Using the unnamed code and PBE, the formation energy, volume per atom and band gap were calculated for 11 crystals of space group I-4m2 that contain phosphorus, as listed in the table below. The volumes here come from PBE, which usually makes them slightly too large and the densities slightly too small.

```
crystal     formation energy (eV/atom)  volume per atom (Å³)  band gap (eV)
In3Sb2P                        −0.1013                33.008            0.0
CaCoPdP2                       −0.7758                15.566            0.0
In3SbP2                        −0.1418                29.633            0.0
In3As2P                        −0.2347                28.521            0.0
GaIn4P5                        −0.2637                25.282            0.5
Ga3As2P                        −0.3685                22.712            0.6
Ga2In3P5                       −0.2949                24.124            0.7
AlGa2In2P5                     −0.3734                22.999            1.1
Al3As2P                        −0.5320                22.583            1.5
AlGa4P5                        −0.4730                20.875            1.6
Al3Ga2P5                       −0.5534                20.886            1.6
```

Looking at the formation energy, CaCoPdP2 is at the low end of the table with −0.7758 eV/atom and In3Sb2P at the high end with −0.1013 eV/atom. In general, where the formation energy is higher, the volume per atom is larger too, with some exceptions.

Ga3As2P and AlGa2In2P5 go against this: Ga3As2P has a formation energy of −0.3685 eV/atom and AlGa2In2P5 one of −0.3734 eV/atom, but the volume per atom is 22.712 Å³ for Ga3As2P and 22.999 Å³ for AlGa2In2P5, so that of Ga3As2P is smaller. In the series Al3As2P −0.5320 eV/atom, Ga3As2P −0.3685 eV/atom, In3As2P −0.2347 eV/atom, only one element changes, moving down its group, and the formation energy goes up at every step. Splitting the table helps here: 6 crystals contain indium, with a mean formation energy of −0.2350 eV/atom, against −0.5405 eV/atom for the others.